This table shows the elastic constant C11 and volume per atom of 10 crystals of three elements. None of the values is measured: all were calculated in SevenNet with SevenNet-l3i5.

| crystal | structure | C11 (GPa) | volume per atom (Å³) |
|---|---|---|---|
| Hf2CrN3 | P-3m1 | 488 | 10.65 |
| HfWN2 | P-3m1 | 443 | 11.28 |
| Ta5CrN6 | P-31m | 441 | 10.66 |
| HfNbO4 | R-3m | 352 | 10.77 |
| MgGaN | P4/nmm | 144 | 13.24 |
| TiIrO4 | I-4m2 | 143 | 12.28 |
| LiPd2Ge | Heusler | 130 | 14.11 |
| MnCoNi | I4mm | 120 | 11.02 |
| TiAgS2 | R3m | 107 | 17.61 |
| NiMo6Te8 | R-3 | 47 | 23.29 |

If we compare the elastic constant C11 with the volume per atom, we see a general tendency for a higher elastic constant C11 to come with a smaller volume per atom. An exception is MgGaN. Its elastic constant C11 (144 GPa) is higher than that of MnCoNi (120 GPa), while its volume per atom (13.24 Å³) is larger than that of MnCoNi (11.02 Å³). Of all the crystals listed, Hf2CrN3 has the highest elastic constant C11, at 488 GPa. The lowest elastic constant C11 belongs to NiMo6Te8, at 47 GPa.